## Formation energy and density of states near the Fermi level in crystals that contain magnesium

Here we compare formation energy and density of states near the Fermi level for 7 crystals that contain magnesium. The values come from calculations with PBE, run in Quantum ESPRESSO. The calculations do not give the mean atomic mass. It follows directly from the formula.

| crystal | structure | mean atomic mass (u) | formation energy (eV/atom) | DOS within 0.2 eV of the Fermi level (states/eV per atom) |
|---|---|---|---|---|
| MgSnS2 | P4/mmm | 51.8 | −0.813 | 0.06 |
| MgTa2PbN4 | I-4m2 | 81.2 | −0.226 | 0.42 |
| La2MgMoO6 | R-3 | 49.4 | −2.811 | 0.47 |
| MgZn2Cu2O5 | R3m | 36.2 | −1.213 | 0.62 |
| CaMg | Cmmm | 32.2 | −0.057 | 0.75 |
| SrMg2Si2 | P-3m1 | 38.5 | −0.070 | 0.95 |
| MgO2 | rutile | 18.8 | −0.839 | 1.64 |

Compare the two ends. MgO2 shows the highest density of states near the Fermi level, 1.64 states/eV per atom. MgSnS2 shows the lowest density of states near the Fermi level, 0.06 states/eV per atom. Density of states near the Fermi level and mean atomic mass tend to move in opposite directions. Where the density of states near the Fermi level is higher, the mean atomic mass is mostly lower. Take MgTa2PbN4 and MgSnS2. MgTa2PbN4 has the higher density of states near the Fermi level, 0.42 states/eV per atom against 0.06 states/eV per atom. But its mean atomic mass is higher, 81.2 u against 51.8 u.